For 12 crystals that contain tungsten, minimum direct gaps were computed with HSE06, using VASP, and are collected below. For the structures, a prior r2SCAN+rVV10 relaxation was used. The column for mean atomic mass is fixed by each formula and was not calculated.

| crystal | structure | minimum direct gap (eV) | mean atomic mass (u) |
|---|---|---|---|
| WMo3Te6S2 | Imm2 | 0.889 | 108.5 |
| WMo3Se8 | Imm2 | 1.753 | 92.0 |
| WS2 | P6_3/mmc | 2.241 | 82.7 |
| WMoTeSe3 | P-3m1 | 1.467 | 107.4 |
| WMoO6 | Pm | 3.751 | 47.0 |
| W2Te2SeS | P3m1 | 0.590 | 122.3 |
| W4Te7Se | P3m1 | 0.892 | 142.3 |
| WTe2 | P6_3/mmc | 1.352 | 146.3 |
| W2TeSe3 | P3m1 | 1.433 | 122.0 |
| WSe2 | P6_3/mmc | 1.930 | 113.9 |
| ZnWO4 | I4_1/a | 3.597 | 52.2 |
| WMoTeS3 | P2_1/m | 1.667 | 83.9 |

The largest minimum direct gap in the table belongs to WMoO6 (3.751 eV), the smallest minimum direct gap to W2Te2SeS (0.590 eV). Set side by side, mean atomic mass and minimum direct gap mostly run against each other, a higher mean atomic mass going with a smaller minimum direct gap. Not every pair follows the tendency. The mean atomic mass of WTe2 is higher than that of WMo3Te6S2 (146.3 u versus 108.5 u), while its minimum direct gap of 1.352 eV is larger than the 0.889 eV of WMo3Te6S2. Among the 7 crystals that contain tellurium, the mean minimum direct gap comes to 1.184 eV, while the others have a mean of 2.654 eV. Down one group of the periodic table: WS2 2.241 eV, WSe2 1.930 eV, WTe2 1.352 eV. The minimum direct gap goes down with each step.